Crystals of space group R32 that contain oxygen: lattice parameter c, volume per atom and formation energy

Below are lattice parameter c, volume per atom and formation energy for 8 crystals of space group R32 that contain oxygen. The values come from r2SCAN+rVV10 calculations run in the unnamed code.

```
crystal     c (Å)  volume per atom (Å³)  formation energy (eV/atom)
PbGeO3     13.819                12.766                     -1.3635
BaGeO3     13.407                13.871                     -2.0688
SrGeO3     13.479                12.564                     -2.2116
HfAl2PbO6  12.857                10.341                     -2.8460
BaHfAl2O6  13.086                10.717                     -3.2150
MgHfAl2O6  12.426                 9.292                     -3.2989
SrHfAl2O6  12.720                10.095                     -3.3525
CaHfAl2O6  12.480                 9.701                     -3.4137
```

Crystals with a larger lattice parameter c mostly have a larger volume per atom as well. PbGeO3 and BaGeO3 go against this. PbGeO3 has the larger lattice parameter c (13.819 Å against 13.407 Å), yet its volume per atom is smaller: 12.766 Å³ against 13.871 Å³. Only one element changes in the series MgHfAl2O6 12.426 Å, CaHfAl2O6 12.480 Å, SrHfAl2O6 12.720 Å, BaHfAl2O6 13.086 Å. The lattice parameter c rises at every step down the group.